The densities of states near the Fermi level of 9 crystals that contain carbon are given below. These values come from calculations with PBE in VASP 6.6.1. All crystal structures had been optimized with PBEsol before the calculations. The mean atomic masses require no calculation. They are taken from the formulas.

```
crystal,structure,mean atomic mass (u),DOS within 0.2 eV of the Fermi level (states/eV per atom)
Si2Ge2SnC,Imm2,55,0.233
LiInB2C2,P-3m1,28,0.188
Zr3Ta2CN4,I4/mmm,70,0.307
Ga2InTl3C3,P-62m,100,0.289
Ti3Al3C4,P3m1,27,0.524
Ta2WMo2C5,P3m1,80,0.406
Nb4As3C,Pmmm,76,0.764
Cr4CN3,Cmmm,33,0.750
Ta6CN2,P312,125,0.293
```

Look at the column for the density of states near the Fermi level. Its largest entry, 0.764 states/eV per atom, is that of Nb4As3C. Its smallest entry, 0.188 states/eV per atom, is that of LiInB2C2. We look for a trend between the mean atomic mass and the density of states near the Fermi level. This table shows none.